## A table of band gap and electron affinity for films with (110) faces

We calculated the band gap and electron affinity for 13 films with (110) faces, using PBEsol in VASP, and collected the results in the table that follows.

| crystal | crystal structure | film | band gap (eV) | electron affinity (eV) |
|---|---|---|---|---|
| SrF2(110) | fluorite | 14.3 Å | 5.63 | 0.86 |
| CsCl(110) | rock salt | 7.3 Å | 4.00 | 1.35 |
| CaGeN2(110) | I-42d | 3.8 Å | 1.65 | 2.75 |
| SiC(110) | zinc blende | 6.2 Å, H-capped | 2.33 | 2.82 |
| Mg2ZnSnO4(110) | I4mm | 10.9 Å | 1.69 | 2.91 |
| CuI(110) | zinc blende | 8.4 Å | 1.69 | 3.00 |
| MgZnO2(110) | – | 8 Å, Zn at the surface | 1.24 | 3.32 |
| AlN(110) | – | 9 Å, Al at the surface | 1.05 | 3.53 |
| SiGe(110) | zinc blende | 13.8 Å, H-capped | 0.81 | 3.59 |
| MgCdSe2(110) | I-42d | 4.2 Å | 2.44 | 3.66 |
| Sn4Pb2Te3Se3(110) | P2/m | 3.8 Å | 0.26 | 4.19 |
| Si4SbN3O2(110) | – | 9 Å, Sb at the surface | 0.66 | 4.32 |
| BeSiAs2(110) | I-42d | 7.5 Å | 0.38 | 4.81 |

If you run down the column, BeSiAs2(110) has the largest electron affinity at 4.81 eV, and SrF2(110) has the smallest at 0.86 eV. If you sort by electron affinity, the band gaps tend to drop as you go, so a larger electron affinity mostly goes with a smaller band gap. The tendency does not hold for every pair. MgCdSe2(110) has the larger electron affinity (3.66 eV against 2.75 eV for CaGeN2(110)), yet its band gap of 2.44 eV is larger than that of CaGeN2(110), at 1.65 eV. Of the crystals here, 4 contain silicon. Their mean electron affinity is 3.88 eV, against 2.84 eV for the others.